### Crystals of space group P-6m2: volume per atom and formation energy

Here we have 12 crystals of space group P-6m2, and the table gives their volume per atom and formation energy as we calculate them with PBEsol in the unnamed plane-wave code.

\begin{tabular}{lrr}
\hline
crystal & volume per atom (Å³) & formation energy (eV/atom) \\
\hline
TaNbCN & 11.0 & -0.805 \\
Ni2SbAs & 15.4 & -0.287 \\
AlRu5 & 13.4 & -0.113 \\
Ta3Cu5 & 14.4 & 0.362 \\
Ta2WCN2 & 10.6 & -0.757 \\
Mg2ZnO3 & 11.1 & -2.275 \\
ZrCo6Si3Ge3 & 12.3 & -0.515 \\
MgZn7 & 14.7 & 0.001 \\
ZrHfFe4 & 13.7 & -0.326 \\
TaNb7N8 & 10.4 & -1.312 \\
Zr2HfNbN4 & 11.3 & -1.717 \\
Pt9Mo & 15.1 & -0.035 \\
\hline
\end{tabular}

Ni2SbAs has the largest volume per atom in the table, 15.4 Å³, and TaNb7N8 has the smallest, 10.4 Å³. Formation energy and volume per atom tend to move together here: a higher formation energy usually comes with a larger volume per atom. Take Ta3Cu5 and Ni2SbAs. The formation energy of Ta3Cu5 is higher, 0.362 eV/atom against -0.287 eV/atom, but its volume per atom, 14.4 Å³, is smaller than that of Ni2SbAs, 15.4 Å³. We also see it for Ta2WCN2 compared with Zr2HfNbN4: Ta2WCN2 has the higher formation energy, -0.757 eV/atom to -1.717 eV/atom, while its volume per atom of 10.6 Å³ is smaller than the 11.3 Å³ we get for Zr2HfNbN4. Group the 4 crystals that contain nitrogen together, and their mean volume per atom comes to 10.8 Å³. The rest come to 13.8 Å³.